Using GPAW 26.7.0 with HSE06@PBE, we calculated the ionisation energy and band gap of 16 films with (010) faces. Here are the numbers. All calculations start from structures relaxed with r2SCAN.

```
crystal         crystal structure              film  ionisation energy (eV)  band gap (eV)
CaF2(010)                  Pmc2_1            16.7 Å                   9.681            8.0
NaMoO3F(010)               P2_1/m             7.4 Å                   9.348            5.1
ZrGeO4(010)                  Cmmm            13.4 Å                   8.660            3.1
HfO2(010)                  Pca2_1             5.0 Å                   8.362            5.3
ZrHfO4(010)                    Pc            10.1 Å                   8.210            5.3
LiGaO2(010)                Pna2_1             9.6 Å                   7.801            4.5
KClO3(010)                 P2_1/m            16.8 Å                   7.788            6.9
Ag2SO4(010)                  Fddd             5.7 Å                   7.688            3.1
Au2O3(010)                   Fdd2             6.4 Å                   7.361            1.0
GaAlN2(010)                    Cm             6.3 Å                   6.721            3.6
ZnCdSe2(010)               Pmc2_1            21.6 Å                   6.154            1.9
Al2GaAs2P(010)               Imm2             5.9 Å                   5.791            1.2
CaH2(010)                    Pnma             8.8 Å                   5.089            4.2
InI(010)                     Cmcm            18.6 Å                   4.974            1.9
BaSe2(010)                   C2/c             9.6 Å                   4.878            1.8
Si3Sn(010)                   Fmm2  19.3 Å, H-capped                   4.591            0.9
```

On the whole, the band gap goes up with the ionisation energy: where the ionisation energy is higher, the band gap is mostly larger too. One exception is ZrGeO4(010) compared with KClO3(010): ZrGeO4(010) has the higher ionisation energy of the two (8.660 eV against 7.788 eV), yet its band gap is smaller (3.1 eV against 6.9 eV). We see this again when comparing Au2O3(010) with CaH2(010). The ionisation energy is 7.361 eV for Au2O3(010) and 5.089 eV for CaH2(010), and the band gap is 1.0 eV and 4.2 eV respectively, so Au2O3(010) combines the higher ionisation energy with the smaller band gap of the two. For KClO3(010) the ionisation energy is 7.788 eV and for Ag2SO4(010) it is 7.688 eV, which is nearly the same. The band gaps differ clearly, though, at 6.9 eV and 3.1 eV.